# The mean nearest-neighbour distance and electron affinity of films with (11-20) faces that contain arsenic

This table collects the calculated mean nearest-neighbour distance and electron affinity of 16 films with (11-20) faces that contain arsenic. All values come from PBEsol calculations carried out in VASP.

| crystal | crystal structure | film | mean nearest-neighbour distance (Å) | electron affinity (eV) |
|---|---|---|---|---|
| AlBAsN(11-20) | R3m | 9.8 Å | 1.739 | 4.1 |
| GaInAsN(11-20) | P3m1 | 3.8 Å | 2.030 | 3.6 |
| Al3AsPN(11-20) | P3m1 | 7.3 Å | 2.109 | 4.1 |
| Ga2In2AsP2N(11-20) | – | 8 Å, N at the surface | 2.193 | 4.3 |
| Al5As3P2(11-20) | R3m | 4.0 Å | 2.351 | 3.8 |
| Al2GaAsP2(11-20) | P3m1 | 7.8 Å | 2.354 | 4.3 |
| In3As2N(11-20) | P3m1 | 8.1 Å | 2.368 | 4.5 |
| AlGa2As2P(11-20) | P3m1 | 5.9 Å | 2.394 | 5.0 |
| Ga5SbAs4(11-20) | R3m | 6.1 Å | 2.466 | 4.8 |
| Ga3In2SbAs4(11-20) | R3m | 6.3 Å | 2.502 | 4.7 |
| AlIn2SbAs2(11-20) | P3m1 | 4.3 Å | 2.541 | 3.7 |
| AlInSbAs(11-20) | R3m | 6.5 Å | 2.574 | 4.8 |
| Ga2InSb2As(11-20) | P3m1 | 8.6 Å | 2.587 | 4.0 |
| Ga2In2Sb3As(11-20) | – | 9 Å, As at the surface | 2.590 | 3.9 |
| In5Sb3AsP(11-20) | R3m | 6.7 Å | 2.682 | 4.5 |
| KSr2AsI2(11-20) | P-6m2 | 9.0 Å | 3.155 | 2.4 |

Within this set of crystals, the electron affinity cannot be read off from the mean nearest-neighbour distance. Compare AlIn2SbAs2(11-20) and AlInSbAs(11-20): the mean nearest-neighbour distance differs little (2.541 Å against 2.574 Å), while the electron affinity differs markedly (3.7 eV against 4.8 eV). The values of electron affinity span the interval between KSr2AsI2(11-20), with 2.4 eV, and AlGa2As2P(11-20), with 5.0 eV.